### Crystals of space group R3m: minimum direct gap and formation energy

For 17 crystals of space group R3m, the minimum direct gap and formation energy were calculated with PBEsol in Quantum ESPRESSO and collected in the table below. The mean atomic mass was worked out from the formula and was not part of the computed results. Some of the crystals listed here exist only on paper. The calculations did not establish whether each of them can be made.

```
crystal      mean atomic mass (u)  minimum direct gap (eV)  formation energy (eV/atom)
Al3B2N5                      17.3                      3.8                      -1.103
Al2GaB2N5                    21.5                      3.5                      -0.909
TiSi3O8                      21.7                      4.4                      -2.885
ZrSi3O8                      25.3                      4.6                      -2.900
MgAl3GaCdO8                  29.7                      3.1                      -2.560
NaAsCO                       31.5                      3.0                      -0.336
Al5In2P7                     41.5                      1.8                      -0.452
Zn2Ga2CdO6                   43.5                      0.3                      -1.540
AlCuAsCl                     50.2                      1.0                      -0.402
Al3GaIn3P7                   50.9                      0.9                      -0.366
MgZn4Se2S3                   54.0                      1.6                      -0.862
Ga5AsP4                      54.7                      1.3                      -0.382
Al3In4As4P3                  66.6                      0.4                      -0.305
Mg6CdTe4Se3                  71.8                      1.2                      -0.899
Zn8TeSe7                     75.2                      0.4                      -0.618
Ge5Te4Se                     95.3                      0.9                       0.056
HgPb3Te3Se                  160.5                      0.6                      -0.150
```

The highest formation energy in the table belonged to Ge5Te4Se (0.056 eV/atom), the lowest to ZrSi3O8 (-2.900 eV/atom). In most pairs of crystals, the one with the higher formation energy also had the higher mean atomic mass. NaAsCO and Mg6CdTe4Se3 did not fit this. The formation energy of NaAsCO was higher (-0.336 eV/atom against -0.899 eV/atom), but its mean atomic mass, 31.5 u, was lower than the 71.8 u of Mg6CdTe4Se3. Of the crystals in the table, 5 contain oxygen. Their mean formation energy was -2.044 eV/atom, against -0.533 eV/atom for the others.